The table below lists lattice parameter c and Young's modulus for 21 crystals of the NiAs type, all calculated with PBEsol in the unnamed plane-wave code.

```
crystal  c (Å)  Young's modulus (GPa)
AlI      8.576                   19.0
TiAl     9.200                  118.0
ZrSe     7.370                  198.6
SrO      6.155                  122.9
TaC      5.522                  463.5
PdPb     5.507                   70.9
NbCu     4.658                   99.7
NbC      5.301                  376.7
AlRu     7.777                  276.2
PaN      5.995                  173.1
RhPb     5.739                  108.3
AuSi     5.438                   60.0
InN      5.638                  114.3
AuSn     5.540                   64.7
SiPb     7.423                   50.5
ThSi     7.305                   69.3
LaI      9.445                   87.1
PdSe     5.642                   32.7
ZrSi     6.801                  124.9
CrP      5.951                  360.1
NiSb     5.073                  148.6
```

Knowing the Young's modulus of a crystal here tells you little about its lattice parameter c. The 3 crystals that contain aluminium have a mean lattice parameter c of 8.518 Å, and the others one of 6.139 Å.